**Work function, density of states near the Fermi level and maximum atomic spin moment calculated for films that contain iron**

The table below lists the work function, density of states near the Fermi level and maximum atomic spin moment of 15 films that contain iron. All values were calculated with AM05 in SIESTA 5.4.2. A different method, PBE, had been used to relax the crystal structures before these calculations were made.

```
crystal          crystal structure                     film  work function (eV)  DOS within 0.2 eV of the Fermi level (states/eV per atom)  max. spin moment of an atom (μB)
CrFeTe2(010)                  Imm2                    5.7 Å                 4.5                                                        0.7                              4.21
Cr2Fe3Sb10(001)                  –   8 Å, Cr at the surface                 3.9                                                        1.0                              3.90
FePd(110)                   P4/mmm                    5.7 Å                 4.4                                                        1.0                              3.21
FeCoPd(100)                   I4mm                    4.2 Å                 4.0                                                        1.0                              3.16
Fe4Co(001)                  I4/mmm                   14.3 Å                 3.5                                                        1.0                              3.08
FeNi2(110)                  I4/mmm                    8.9 Å                 4.4                                                        1.0                              3.02
Fe2CoNi(110)                P4/mmm                    8.2 Å                 4.5                                                        0.8                              2.92
Fe2Ni2Pd(001)                    –  13 Å, Pd at the surface                 4.3                                                        0.9                              2.91
Fe2Ni2Pt(001)                    –  13 Å, Pt at the surface                 4.8                                                        1.0                              2.88
Fe2Ni3(001)                      –  13 Å, Ni at the surface                 4.1                                                        1.0                              2.74
Fe2CoNi2(001)                    –  13 Å, Co at the surface                 3.9                                                        1.0                              2.72
FeSb2(001)                       –   8 Å, Fe at the surface                 4.2                                                        1.0                              2.48
Fe3Ni2Sb10(001)                  –   8 Å, Ni at the surface                 4.3                                                        0.9                              1.65
Fe3Co2Sb10(001)                  –   8 Å, Co at the surface                 4.2                                                        1.0                              1.48
TiFeB2(100)                 Pmn2_1                    9.1 Å                 4.0                                                        0.6                              1.11
```

From these values, no clear connection between work function and maximum atomic spin moment can be drawn. Of all crystals in the table, CrFeTe2(010) has the largest maximum atomic spin moment, 4.21 μB, while TiFeB2(100) has the smallest maximum atomic spin moment, 1.11 μB.